### Elastic constant C44, shear modulus and Poisson's ratio across a set of elemental crystals

Here we look at 11 elemental crystals. For each one, the table gives the elastic constant C44, shear modulus and Poisson's ratio, calculated with PBE using SIESTA 5.4.2.

| crystal | structure | C44 (GPa) | shear modulus (GPa) | Poisson's ratio |
|---|---|---|---|---|
| Cd | fcc | 3 | 6.0 | 0.441 |
| Au | I4/mmm | 47 | 22.3 | 0.426 |
| Sn | I4/mmm | 17 | 6.8 | 0.425 |
| Zr | fcc | 50 | 30.6 | 0.351 |
| Al | P6_3/mmc | 27 | 31.2 | 0.322 |
| Re | fcc | 226 | 185.3 | 0.291 |
| Te | P3_221 | 40 | 19.1 | 0.266 |
| Te | P3_121 | 54 | 25.5 | 0.266 |
| Sn | diamond | 26 | 20.6 | 0.262 |
| C | I4/mmm | 432 | 409.2 | 0.108 |
| C | diamond | 553 | 506.5 | 0.071 |

Of all the crystals in the table, C (diamond) has the highest shear modulus, at 506.5 GPa, and Cd has the lowest shear modulus, at 6.0 GPa. There is a tendency in the table: where the elastic constant C44 is higher, the shear modulus is usually higher as well. It is a tendency, not a strict law, so some crystals may not follow it. One exception is given by Au and Al, with values of elastic constant C44 of 47 GPa and 27 GPa and values of shear modulus of 22.3 GPa and 31.2 GPa. Here the crystal with the higher elastic constant C44, Au, has the lower shear modulus.